## Density of states near the Fermi level and defect formation energy for a set of point defects in crystals that contain tin

We report here the density of states near the Fermi level and defect formation energy of 8 point defects in crystals that contain tin. Each value comes from an r2SCAN+rVV10 calculation run in the unnamed code.

```
crystal     crystal structure                                             defect  DOS within 0.4 eV of the Fermi level (states/eV per atom)  defect formation energy (eV)
Ni4CuAuSn2               R-3m                Ni-on-Sn antisite, cell of 32 atoms                                                       0.64                         1.361
TaSn2                  I4/mcm                Sn-on-Ta antisite, cell of 24 atoms                                                       0.51                         0.728
CuPd2Sn                  Pmmm                   H interstitial, cell of 33 atoms                                                       0.42                         0.035
LiMg14Sn                 Amm2  Li-on-Mg antisite (site 7 of 7), cell of 32 atoms                                                       0.35                        −0.176
MoSnSe2S2                P3m1   S-on-Mo antisite (site 1 of 2), cell of 36 atoms                                                       0.26                         4.632
Sn2TeSeS2                P3m1                   H interstitial, cell of 37 atoms                                                       0.22                         0.404
GeSn5C4                   R3m          C vacancy (site 4 of 4), cell of 29 atoms                                                       0.21                        −0.175
Si3Ge4Sn                 P3m1         Si vacancy (site 3 of 3), cell of 31 atoms                                                       0.16                         2.803
```

Of all entries, the Li-on-Mg antisite in LiMg14Sn shows the lowest defect formation energy, −0.176 eV, and the S-on-Mo antisite in MoSnSe2S2 the highest, 4.632 eV. For these crystals, knowing the defect formation energy says little about the density of states near the Fermi level.

The defects are neutral, and their energies refer to atoms exchanged with the pure elements.